The table covers 8 crystals of the CdI2 type. Their formation energy, lattice parameter c and band gap were not measured but calculated, using optB88-vdW as implemented in VASP 6.6.1.

```
crystal,formation energy (eV/atom),c (Å),band gap (eV)
HfS2,-1.798,5.871,1.018
ZrS2,-1.782,5.855,0.838
ZrSe2,-1.403,6.203,0.290
HfSe2,-1.382,6.223,0.470
SnSe2,-0.352,6.136,0.334
Cu2Rh,0.038,6.344,0.000
Cu2Ir,0.059,6.369,0.000
Se2C,1.358,6.121,0.000
```

At the two ends of the range of lattice parameter c stood Cu2Ir with 6.369 Å and ZrS2 with 5.855 Å. In most pairs of crystals, the one with the larger band gap had the smaller lattice parameter c. An example that did not follow was HfSe2 against Se2C. The band gap was 0.470 eV for HfSe2 and 0.000 eV for Se2C, yet the lattice parameter c of HfSe2 (6.223 Å) was larger than that of Se2C (6.121 Å).